## Table of maximum atomic spin moment and maximum gap near the Fermi level for point defects in crystals that contain silicon

For 12 point defects in crystals that contain silicon I computed maximum atomic spin moment and maximum gap near the Fermi level at the RPBE level in GPAW. The table gives the values. All structures used here had first been relaxed with PBE.

| crystal | crystal structure | defect | max. spin moment of an atom (μB) | max. gap near the Fermi level (eV) |
|---|---|---|---|---|
| Si2PbN4 | I-42d | In-doped, cell of 28 atoms | 0.0 | 0.97 |
| Si3Ge3N8 | P-6 | N vacancy (next to 3 Si), cell of 27 atoms | 0.1 | 2.03 |
| SiC | I-4m2 | C vacancy, +1% biaxial strain in the (001) plane, cell of 31 atoms | 0.1 | 1.29 |
| ZrHfSi2O8 | I-4m2 | 25% B | 0.1 | 4.23 |
| Si5GeN8 | I-4 | Sb-doped, cell of 28 atoms | 0.2 | 1.18 |
| Sc2Si2O7 | C2/m | Sb-doped, cell of 33 atoms | 0.2 | 2.01 |
| HfSi2N4 | Cc | C-doped, cell of 28 atoms | 0.2 | 1.01 |
| Si3GeO8 | C2 | Li interstitial, cell of 25 atoms | 0.2 | 3.09 |
| SiGeO4 | C222_1 | F-doped, cell of 24 atoms | 0.2 | 1.69 |
| Si2CO6 | C2 | H interstitial, cell of 37 atoms | 0.3 | 2.94 |
| TiSi2O6 | C2 | 16.7% P | 0.3 | 0.88 |
| SnSiO4 | P-42_1m | Sn vacancy, cell of 23 atoms | 0.3 | 1.71 |

Comparing the maximum atomic spin moment with the maximum gap near the Fermi level, I find no consistent pattern. Averaged over the 7 crystals that contain oxygen, the maximum gap near the Fermi level is 2.36 eV, against 1.30 eV for the remaining ones.